## Calculated band gap, effective hole mass and formation energy of crystals of space group Cc

Using PBEsol in VASP 6.6.1, we obtained the band gap, effective hole mass and formation energy of 11 crystals of space group Cc. The table shows them. PBEsol band gaps are usually lower than experimental ones.

```json
[
  {"crystal": "Ti2N2O", "band gap (eV)": 1.4, "hole mass (mₑ)": 1.1, "formation energy (eV/atom)": -1.97},
  {"crystal": "Al3Sb2As", "band gap (eV)": 1.1, "hole mass (mₑ)": 0.2, "formation energy (eV/atom)": -0.20},
  {"crystal": "Hf2SiN4", "band gap (eV)": 2.2, "hole mass (mₑ)": 2.4, "formation energy (eV/atom)": -1.50},
  {"crystal": "Zn4SnS6", "band gap (eV)": 1.2, "hole mass (mₑ)": 0.4, "formation energy (eV/atom)": -0.51},
  {"crystal": "ThPbI2Br4", "band gap (eV)": 2.7, "hole mass (mₑ)": 0.6, "formation energy (eV/atom)": -1.42},
  {"crystal": "ZnBeCdTe3", "band gap (eV)": 1.5, "hole mass (mₑ)": 0.2, "formation energy (eV/atom)": -0.35},
  {"crystal": "Al3InAs4", "band gap (eV)": 1.2, "hole mass (mₑ)": 0.2, "formation energy (eV/atom)": -0.37},
  {"crystal": "Al3AsP2", "band gap (eV)": 1.4, "hole mass (mₑ)": 0.3, "formation energy (eV/atom)": -0.52},
  {"crystal": "Zn4GeS6", "band gap (eV)": 1.3, "hole mass (mₑ)": 0.5, "formation energy (eV/atom)": -0.60},
  {"crystal": "Zn4SiS6", "band gap (eV)": 1.6, "hole mass (mₑ)": 0.6, "formation energy (eV/atom)": -0.71},
  {"crystal": "Cd2PbS3", "band gap (eV)": 1.8, "hole mass (mₑ)": 1.0, "formation energy (eV/atom)": -0.50}
]
```

A trend links the two properties. When the effective hole mass is larger, the formation energy is usually lower. Cd2PbS3 and Zn4GeS6 go against this trend. The effective hole mass of Cd2PbS3 is larger (1.0 mₑ against 0.5 mₑ). Yet its formation energy is higher: -0.50 eV/atom against -0.60 eV/atom. The mean effective hole mass is 0.2 mₑ among the 3 crystals that contain arsenic and 0.8 mₑ among the remaining ones.